Net spin moment per atom and band gap on the k-point mesh, calculated for crystals that contain chromium

We calculated net spin moment per atom and band gap on the k-point mesh for 10 crystals that contain chromium with r2SCAN, running VASP 6.6.1. The values follow. Structures come from an earlier relaxation with PBE+U. Zero stands for any gap under 0.1 eV. Not all of these crystals are necessarily possible to make, which these calculations cannot show, and some exist only on paper.

| crystal | structure | net moment per atom (μB) | gap on the k-point mesh (eV) |
|---|---|---|---|
| Cr7PtO12 | R-3 | 1.00 | 0.00 |
| Cr2CdO4 | spinel | 0.86 | 2.08 |
| RbMn2Cr2O8 | C2/m | 0.85 | 0.00 |
| Cr3P2O8 | P2_1/c | 0.31 | 0.99 |
| Na2CrSiO5 | Pmmn | 0.22 | 0.63 |
| Sr6Cr2Rh3O15 | R32 | 0.12 | 0.18 |
| HfMn2CrO6 | Pmm2 | 0.00 | 0.24 |
| Na2CrFeO4 | Imma | 0.00 | 1.19 |
| KNa2CrO3 | P4_2/mnm | 0.00 | 0.68 |
| SrCrSi2O7 | Cmcm | 0.00 | 0.46 |

Band gap on the k-point mesh and net spin moment per atom show no clear relation in this table.